Germanium-doped crystals that contain sulfur: distance to the site's neighbours, substitution energy and gap between filled and empty levels

For 8 germanium-doped crystals that contain sulfur, distance to the site's neighbours, substitution energy and gap between filled and empty levels were calculated with the unnamed plane-wave code at the r2SCAN+D3(BJ) level, and the results are collected below.

| crystal | crystal structure | defect | mean distance to neighbours (Å) | substitution energy (eV) | gap between filled and empty levels (eV) |
|---|---|---|---|---|---|
| CdCu2SiS4 | Pmn2_1 | Ge-doped, cell of 32 atoms | 2.2312 | 1.009 | 1.32 |
| Sb2S3 | Pnma | Ge-doped, cell of 40 atoms | 2.2982 | 0.813 | 0.52 |
| SnS2 | CdI2 type | Ge-doped, cell of 27 atoms | 2.4458 | 0.925 | 1.65 |
| GaS | R-3m | Ge-doped, cell of 28 atoms | 2.4672 | 2.305 | 0.22 |
| AlGa7Se5S3 | P3m1 | Ge-doped, cell of 48 atoms | 2.4694 | 2.080 | 0.00 |
| WS2 | P6_3/mmc | Ge-doped, cell of 24 atoms | 2.6069 | 3.980 | 0.00 |
| GaIn3Se3S | P3m1 | Ge-doped, cell of 32 atoms | 2.6103 | 1.696 | 0.00 |
| HfS3 | P2_1/m | Ge-doped, cell of 32 atoms | 2.7993 | 4.686 | 0.30 |

Although Ge-doped SnS2 and Ge-doped GaS have nearly the same distance to the site's neighbours (2.4458 Å and 2.4672 Å), their gaps between filled and empty levels differ clearly, at 1.65 eV and 0.22 eV. In general, the gap between filled and empty levels is smaller where the distance to the site's neighbours is larger, with some exceptions. Against this trend, Ge-doped HfS3 has a larger distance to the site's neighbours than Ge-doped AlGa7Se5S3 (2.7993 Å and 2.4694 Å), but its gap between filled and empty levels of 0.30 eV is larger than the 0.00 eV of Ge-doped AlGa7Se5S3. For the rest of the table the mean gap between filled and empty levels is 0.76 eV, whereas the 3 crystals that contain gallium average 0.07 eV.